We calculated the effective hole mass and volume per atom of 10 crystals that contain silicon with LDA, using VASP, and collected the results in the table.

```
crystal                hole mass (mₑ)  volume per atom (Å³)
Si5Ge3 (Cm)                     0.147                  20.8
Mg6SiTe2C (Fm-3m)               0.243                  20.5
Si2GeN4 (P2_1/m)                1.129                  10.9
SiGe2SnO8 (Immm)                1.296                   9.6
TiSiO4 (Cmmm)                   1.738                   8.9
HfSiGeSnO8 (I-4m2)              2.090                  10.9
SiGeO4 (P2_1)                   2.463                  13.8
YNbSiGeO8 (I-4m2)               2.801                  11.2
Ba3NbGa3Si2O14 (P321)           3.056                  13.8
Hf2TiSiO8 (I-4m2)               5.774                  11.1
```

The effective hole mass does not follow the volume per atom in any clear way here. The 7 crystals that contain oxygen have a mean effective hole mass of 2.745 mₑ, the others one of 0.506 mₑ. For Si2GeN4 the volume per atom is 10.9 Å³ and the effective hole mass 1.129 mₑ. For Hf2TiSiO8 these are 11.1 Å³ and 5.774 mₑ: nearly the same volume per atom, clearly different effective hole mass. Hf2TiSiO8 has the largest effective hole mass, 5.774 mₑ, and Si5Ge3 the smallest, 0.147 mₑ.